# Calculated density of states near the Fermi level and maximum atomic spin moment of films with (0001) faces

For 8 films with (0001) faces, the density of states near the Fermi level and maximum atomic spin moment below were calculated with LDA using GPAW.

```
crystal,crystal structure,film,DOS within 0.2 eV of the Fermi level (states/eV per atom),max. spin moment of an atom (μB)
Li2Mn(0001),–,"15 Å, Mn at the surface",0.783,3.739
MnW3(0001),R-3m,5.3 Å,0.851,2.233
FeNi(0001),–,"8 Å, Fe at the surface",1.146,2.121
Fe3Ge(0001),P6_3/mmc,8.1 Å,1.212,1.833
NiPd(0001),–,"8 Å, Pd at the surface",1.361,0.769
Ni(0001),–,"8 Å, Ni at the surface",1.937,0.684
NiCu(0001),–,"8 Å, Cu at the surface",1.190,0.366
Mn3Ga(0001),P6_3/mmc,6.1 Å,1.347,0.270
```

Where the density of states near the Fermi level is higher, the maximum atomic spin moment is mostly smaller. Against this, NiPd(0001) has a higher density of states near the Fermi level than NiCu(0001) (1.361 states/eV per atom against 1.190 states/eV per atom) but a larger maximum atomic spin moment (0.769 μB against 0.366 μB). For Fe3Ge(0001) the density of states near the Fermi level is 1.212 states/eV per atom and the maximum atomic spin moment is 1.833 μB. For NiCu(0001) they are 1.190 states/eV per atom and 0.366 μB, so only the maximum atomic spin moment differs clearly.